Effective hole mass, band gap and effective electron mass of crystals of three elements

For 11 crystals of three elements, the effective hole mass, band gap and effective electron mass were calculated with optB88-vdW in CP2K and collected in the table below. The crystal structures had been relaxed beforehand with PBE.

```
crystal            hole mass (mₑ)  band gap (eV)  electron mass (mₑ)
ScTaO4 (P2_1/c)              1.95           3.73                1.44
HfSi4C5 (P3m1)               0.73           1.15                0.82
Cd4PbSe5 (Imm2)              2.09           1.10                0.72
Sr3Ti2O7 (I4/mmm)            1.42           1.91                0.63
BaClF (P4/nmm)               1.70           5.43                0.57
Sc5InN6 (C2/m)               0.47           0.79                0.36
Si4GeC5 (R3m)                0.53           1.61                0.31
Si4SnC5 (R3m)                0.61           0.72                0.31
CdPbTe2 (P3m1)               0.69           0.34                0.16
MgCdTe2 (P3m1)               0.27           0.90                0.09
Cd4SeS3 (P3m1)               0.29           0.63                0.09
```

Crystals with a larger effective hole mass tended to have a larger effective electron mass as well. Not every crystal followed this tendency. CdPbTe2, with an effective hole mass of 0.69 mₑ, had a larger effective hole mass than Sc5InN6 (0.47 mₑ), yet its effective electron mass of 0.16 mₑ was smaller than the 0.36 mₑ of Sc5InN6.